Each row is one of 11 point defects in crystals that contain antimony. The defect formation energy and outward shift of the neighbours come from calculations with PBEsol. The program was the unnamed code.

```json
[
  {"crystal": "Al4GaSb5", "crystal structure": "Imm2", "defect": "Sb-on-Al antisite (site 2 of 2), cell of 50 atoms", "defect formation energy (eV)": 1.613, "mean outward shift of neighbours (Å)": 0.26},
  {"crystal": "Sb4Te3S3", "crystal structure": "P-1", "defect": "Sb vacancy (6-fold site), cell of 29 atoms", "defect formation energy (eV)": 0.877, "mean outward shift of neighbours (Å)": 0.13},
  {"crystal": "In4SbAs2P", "crystal structure": "P3m1", "defect": "Sb-on-As antisite (site 1 of 2), cell of 32 atoms", "defect formation energy (eV)": 0.401, "mean outward shift of neighbours (Å)": 0.12},
  {"crystal": "Hf2AlPt2Sb", "crystal structure": "I-42d", "defect": "Hf-on-Pt antisite, cell of 24 atoms", "defect formation energy (eV)": 6.578, "mean outward shift of neighbours (Å)": 0.09},
  {"crystal": "ThSbSe", "crystal structure": "P4/nmm", "defect": "Se vacancy, cell of 23 atoms", "defect formation energy (eV)": 4.272, "mean outward shift of neighbours (Å)": 0.03},
  {"crystal": "Zr3Ni3Sb4", "crystal structure": "I-43d", "defect": "Ni vacancy, cell of 39 atoms", "defect formation energy (eV)": 1.293, "mean outward shift of neighbours (Å)": -0.06},
  {"crystal": "AlIn5Sb6", "crystal structure": "Pmm2", "defect": "Al-on-In antisite (site 2 of 3), cell of 24 atoms", "defect formation energy (eV)": -0.036, "mean outward shift of neighbours (Å)": -0.12},
  {"crystal": "AlBSbAs", "crystal structure": "P1", "defect": "As-on-Sb antisite (next to 2 Al and 2 B), cell of 48 atoms", "defect formation energy (eV)": -0.568, "mean outward shift of neighbours (Å)": -0.15},
  {"crystal": "AlGaIn3Sb5", "crystal structure": "R3m", "defect": "Ga-on-Sb antisite (site 4 of 5), cell of 40 atoms", "defect formation energy (eV)": 1.322, "mean outward shift of neighbours (Å)": -0.17},
  {"crystal": "Ga2SbAs", "crystal structure": "P-4m2", "defect": "As vacancy, +2.4% biaxial strain in the (001) plane, cell of 31 atoms", "defect formation energy (eV)": 3.032, "mean outward shift of neighbours (Å)": -0.37},
  {"crystal": "In6SbP5", "crystal structure": "Cm", "defect": "In vacancy (site 2 of 6), cell of 35 atoms", "defect formation energy (eV)": 2.243, "mean outward shift of neighbours (Å)": -0.45}
]
```

Sorting by outward shift of the neighbours does not sort by defect formation energy. In this set they seem unrelated. The Hf-on-Pt antisite in Hf2AlPt2Sb has the highest defect formation energy in the table, at 6.578 eV. The As-on-Sb antisite in AlBSbAs has the lowest defect formation energy, at −0.568 eV.